Below are 7 crystals with the rock-salt structure that contain fluorine with their band gaps. The values were calculated with r2SCAN, using GPAW. Structure relaxation was done earlier, with PBEsol. The mean atomic mass in the table is not a calculated result. It follows from the formula.

\begin{tabular}{lrr}
\hline
crystal & mean atomic mass (u) & band gap (eV) \\
\hline
TlF & 112 & 2.2 \\
CsF & 76 & 6.2 \\
AgF & 63 & 0.0 \\
RbF & 52 & 6.4 \\
KF & 29 & 6.9 \\
NaF & 21 & 7.1 \\
LiF & 13 & 10.2 \\
\hline
\end{tabular}

The band gap is largest for LiF (10.2 eV) and smallest for AgF (0.0 eV). There is a tendency for the mean atomic mass to be lower in crystals whose band gap is larger. TlF and AgF go against this. The band gap of TlF is larger (2.2 eV against 0.0 eV), but its mean atomic mass is higher (112 u against 63 u). Down one group, with the rest of the formula fixed, the band gap falls at each step: LiF 10.2 eV, NaF 7.1 eV, KF 6.9 eV, RbF 6.4 eV, CsF 6.2 eV.